We calculated the band gap, ionisation energy and mean nearest-neighbour distance of 6 films that contain tin with PBE in Quantum ESPRESSO 7.5, and the results are listed below.

| crystal | crystal structure | film | band gap (eV) | ionisation energy (eV) | mean nearest-neighbour distance (Å) |
|---|---|---|---|---|---|
| GeSnO4(100) | Pmn2_1 | 9.3 Å | 0.4 | 6.68 | 1.9041 |
| SnTe(001) | rock salt | 19.2 Å | 0.4 | 4.13 | 3.0232 |
| SnPbO2(11-20) | R3m | 5.7 Å | 1.1 | 4.32 | 2.1550 |
| TiSnO4(010) | – | 10 Å, O at the surface | 1.5 | 7.11 | 1.9825 |
| ZnSnO3(0001) | R-3 | 19.1 Å | 1.6 | 6.86 | 2.0252 |
| MgZnSn2O6(0001) | – | 10 Å, Zn at the surface | 2.5 | 6.92 | 2.0063 |

The band gap and the ionisation energy mostly go up together in this table: a larger band gap usually comes with a higher ionisation energy. Not every crystal fits, though. SnPbO2(11-20) has a larger band gap than GeSnO4(100) (1.1 eV against 0.4 eV), yet a lower ionisation energy (4.32 eV against 6.68 eV).